We start from a table of 19 crystals that contain nitrogen. The columns give the bulk modulus and elastic constant C44, which were obtained from PET-OMAD-S calculations run in UPET.

```
crystal	bulk modulus (GPa)	C44 (GPa)
B7PN6 (I-4m2)	318.4	384
B3PN2 (I-4m2)	260.1	283
GaN (rock salt)	247.4	223
HfVN2 (R-3m)	260.1	191
Hf2VN3 (P-3m1)	256.9	190
Ta3Nb2VN6 (P321)	285.8	188
Ta3Nb2VN6 (P31m)	285.5	187
ZrW2N3 (P-3m1)	338.0	163
Sc4GaN5 (I4/mmm)	194.3	162
Sc3NbN4 (Pm-3m)	229.6	160
Al2Ga3InN6 (P-4m2)	175.5	120
Zr2Hf2TiN5 (I4mm)	246.6	106
Sc3GaIn4N8 (P3m1)	141.3	47
CsW2N6 (Fd-3m)	86.5	38
GaIn4As3N8 (P3m1)	123.8	31
NaYZnN2 (I4mm)	88.8	22
ZrHfCN (P3m1)	212.2	20
Ga2In4Sb5N (P3m1)	47.6	17
Ga3BiN2 (I-4m2)	86.9	5
```

Now compare bulk modulus with elastic constant C44. On the whole, the crystals with a higher bulk modulus are also the ones whose elastic constant C44 is higher. A departure from this is found for ZrW2N3 and GaN. Although the bulk modulus of ZrW2N3 is higher (338.0 GPa versus 247.4 GPa), its elastic constant C44 is lower (163 GPa versus 223 GPa). The highest bulk modulus in the table belongs to ZrW2N3 (338.0 GPa). The lowest belongs to Ga2In4Sb5N (47.6 GPa). As always with such calculations, they do not show whether all of these crystals can be made, and some have only been studied on paper.